**Calculated density and Fermi velocity for crystals that contain copper**

For 9 crystals that contain copper, density and Fermi velocity were calculated with PBEsol using GPAW 26.7.0. The results are listed below. Calculations like these say nothing about whether every crystal here can be made, and some are known only on paper.

| crystal | structure | density (g/cm³) | mean Fermi velocity (×10⁵ m/s) |
|---|---|---|---|
| Al2CdCu | P-3m1 | 5.286 | 10.042 |
| Al2CuAg | P-3m1 | 5.618 | 10.100 |
| Li2CuBi | Heusler | 7.150 | 7.350 |
| CoCuAgSn | F-43m | 9.866 | 4.570 |
| NiCuRu | I4mm | 10.442 | 2.899 |
| NiCuRu | Imm2 | 10.452 | 2.055 |
| LaCdCuPt | F-43m | 10.507 | 5.988 |
| AlCuPtRh | F-43m | 11.703 | 3.998 |
| CuPtW2 | Pmm2 | 18.027 | 4.037 |

CuPtW2 has the highest density, 18.027 g/cm³, and Al2CdCu the lowest, 5.286 g/cm³. Fermi velocity generally runs against density: crystals whose density is higher mostly have a lower Fermi velocity. CuPtW2 and NiCuRu (Imm2) run against this tendency. CuPtW2 has the higher density, 18.027 g/cm³ against 10.452 g/cm³, yet its Fermi velocity is higher: 4.037 ×10⁵ m/s against 2.055 ×10⁵ m/s.